## Table of defect formation energy and maximum gap near the Fermi level for magnesium vacancies

Below are 13 magnesium vacancies. For each, the defect formation energy and maximum gap near the Fermi level are given. The values come from PBEsol calculations in GPAW 26.7.0.

```
crystal	crystal structure	defect	defect formation energy (eV)	max. gap near the Fermi level (eV)
MgAlInO4	R3m	Mg vacancy, cell of 27 atoms	9.103	2.326
Mg3CdF8	Pmmm	Mg vacancy (site 3 of 3), cell of 35 atoms	12.350	4.825
MgCd3Te2Se2	Pm	Mg vacancy, cell of 31 atoms	3.525	0.466
MgZnSe2	Cm	Mg vacancy (site 2 of 2), +0.8% biaxial strain in the (10-10) plane, cell of 31 atoms	4.807	1.493
MgTi2NiO6	R3	Mg vacancy, cell of 39 atoms	6.580	0.496
Mg5ZnS6	Cmmm	Mg vacancy (site 3 of 3), cell of 23 atoms	5.102	1.891
Mg3As2	P4_2/nmc	Mg vacancy (site 3 of 3), cell of 39 atoms	3.302	1.160
MgMoH2O5	P-1	Mg vacancy, cell of 35 atoms	8.605	3.037
MgSiAs2	I-42d	Mg vacancy, cell of 31 atoms	3.112	1.132
MgSnO3	R-3	Mg vacancy, cell of 39 atoms	9.425	2.574
Mg3ZnSe4	R-3m	Mg vacancy (site 1 of 2), cell of 31 atoms	3.874	0.748
MgCdTe2	P3m1	Mg vacancy, cell of 35 atoms	3.770	1.232
MgZnO2	Cm	Mg vacancy (site 1 of 3), cell of 23 atoms	8.274	1.907
```

The Mg vacancy in Mg3CdF8 has the largest maximum gap near the Fermi level in the table, 4.825 eV. The Mg vacancy in MgCd3Te2Se2 has the smallest maximum gap near the Fermi level, 0.466 eV. The maximum gap near the Fermi level and the defect formation energy tend to rise together. A larger maximum gap near the Fermi level usually comes with a higher defect formation energy. Compare the Mg vacancy in MgCdTe2 and the Mg vacancy in MgTi2NiO6. The maximum gap near the Fermi level of the Mg vacancy in MgCdTe2 is larger: 1.232 eV against 0.496 eV. But its defect formation energy is lower: 3.770 eV against 6.580 eV. Crystals that contain selenium: 3 entries, mean maximum gap near the Fermi level 0.902 eV. All others: mean maximum gap near the Fermi level 2.058 eV. We treat neutral defects only. The reference for exchanged atoms is the pure elements.